The table below gives the band gap, electron affinity and ionisation energy of 9 films that contain oxygen, calculated with HISS+SOC in the unnamed code. Before these calculations, the crystal structures were relaxed with HSE06.

```
crystal	crystal structure	film	band gap (eV)	electron affinity (eV)	ionisation energy (eV)
ScZrTaO6(100)	P4_2nm	4.8 Å	6.3	3.2	9.52
BiVO4(100)	I4_1/amd	3.7 Å	4.8	3.9	8.70
NbGaO4(001)	P2/c	7.4 Å	5.0	3.4	8.47
HfO2(101)	P4_2/nmc	5.8 Å	6.7	1.5	8.20
CdSnO3(11-20)	R3c	11.1 Å	3.1	5.0	8.09
CaSnO3(10-11)	R-3	18.2 Å	4.7	2.0	6.67
Ca2PtO4(100)	Pbam	5.7 Å	2.0	3.5	5.46
Ba3Lu2O6(101)	I4/mmm	8.4 Å	4.4	1.0	5.45
Ba4P2O(110)	Cmce	6.5 Å	1.4	1.4	2.83
```

The largest band gap in the table belongs to HfO2(101), at 6.7 eV, and the smallest to Ba4P2O(110), at 1.4 eV. Crystals with a larger band gap tend to have a higher ionisation energy as well. The tendency does not hold for HfO2(101) and BiVO4(100). Here the crystal with the larger band gap, HfO2(101) (6.7 eV against 4.8 eV), has the lower ionisation energy (8.20 eV against 8.70 eV).